Point defects in crystals that contain strontium, calculated gap between filled and empty levels and maximum atomic spin moment

Listed below are the gap between filled and empty levels and maximum atomic spin moment of 6 point defects in crystals that contain strontium. All values were obtained from calculations with LDA in SIESTA. The crystal structures had been relaxed with PBE before these calculations.

| crystal | crystal structure | defect | gap between filled and empty levels (eV) | max. spin moment of an atom (μB) |
|---|---|---|---|---|
| SrHfO3 | cubic perovskite | Hf vacancy, cell of 39 atoms | 0.0 | 0.4 |
| BaSrTi2O6 | I4mm | 4.17% As | 0.3 | 0.6 |
| BaSr2MgGe2O8 | P-3m1 | N-doped, cell of 28 atoms | 0.0 | 0.7 |
| SrI2 | Pnma | Te-doped, cell of 24 atoms | 0.2 | 0.8 |
| BaSrSb4O12 | P2/m | Sb vacancy (site 2 of 2), cell of 35 atoms | 0.1 | 0.8 |
| Sr2LiCoN2 | P4_2/mnm | N vacancy, cell of 23 atoms | 0.0 | 1.5 |

In this set of crystals, the maximum atomic spin moment shows no clear dependence on the gap between filled and empty levels.